# Calculation of bulk modulus and elastic constant C13 for crystals of space group P3m1

The table lists the bulk modulus and elastic constant C13 of 9 crystals of space group P3m1, as calculated with PBE in VASP.

| crystal | bulk modulus (GPa) | C13 (GPa) |
|---|---|---|
| ScAlAs2 | 58.2 | 46 |
| YScGaN3 | 180.3 | 88 |
| ScAlP2 | 69.2 | 55 |
| TiAlCu | 104.8 | 69 |
| Al3GaIn2As6 | 58.8 | 28 |
| In4SbP3 | 50.9 | 27 |
| MgCd3S4 | 54.1 | 38 |
| AlGaIn4Sb6 | 39.2 | 21 |
| ScAlN2 | 157.1 | 120 |

Of all entries, ScAlN2 has the highest elastic constant C13, at 120 GPa, while AlGaIn4Sb6 has the lowest, at 21 GPa. Crystals with a higher elastic constant C13 tend to have a higher bulk modulus as well.

Against the trend, a higher elastic constant C13 is found for ScAlAs2 than for Al3GaIn2As6 (46 GPa and 28 GPa), whereas the bulk modulus of ScAlAs2 is lower: 58.2 GPa, compared with 58.8 GPa. A mean elastic constant C13 of 25 GPa is found for the 3 crystals that contain indium, compared with 69 GPa for the rest.

These calculations do not establish that all of the crystals can be made. Some of them exist only on paper.